# Crystals of three elements, minimum optical phonon frequency and formation energy

For 12 crystals of three elements we now have minimum optical phonon frequency and formation energy, calculated at the MACE-MPA-0 level in MACE. They are all in the table.

```
crystal    structure  min. optical phonon at Γ (cm⁻¹)  formation energy (eV/atom)
LaBO3         P2_1/m                            -34.0                       -3.27
ZrZnO3        I4/mcm                           -283.4                       -2.31
Hf2SiN4           Cc                             71.3                       -1.37
LiInO         P4_222                           -213.2                       -1.05
SrCaSb        I4/mmm                             59.8                       -0.92
Nb2V4N3         C2/m                            115.3                       -0.87
VFeSi2          P2_1                            135.6                       -0.43
Ir6Si2Ge       P-62m                            -39.8                       -0.20
NaS4I       I4_1/amd                           -146.8                       -0.12
GeSnS4          Cmmm                            -68.7                       -0.07
Ag3Au3Sn2      P-6m2                             28.6                       -0.06
Cd3AsP          Cmme                            -57.3                        0.09
```

The formation energy runs from -3.27 eV/atom for LaBO3 up to 0.09 eV/atom for Cd3AsP. In this table, formation energy and minimum optical phonon frequency don't show any clear relation. The 3 crystals that contain oxygen have a mean formation energy of -2.21 eV/atom. For the others the mean is -0.44 eV/atom. In the phonon table below, any negative frequency is an imaginary frequency. Where one shows up, the structure isn't stable as it is.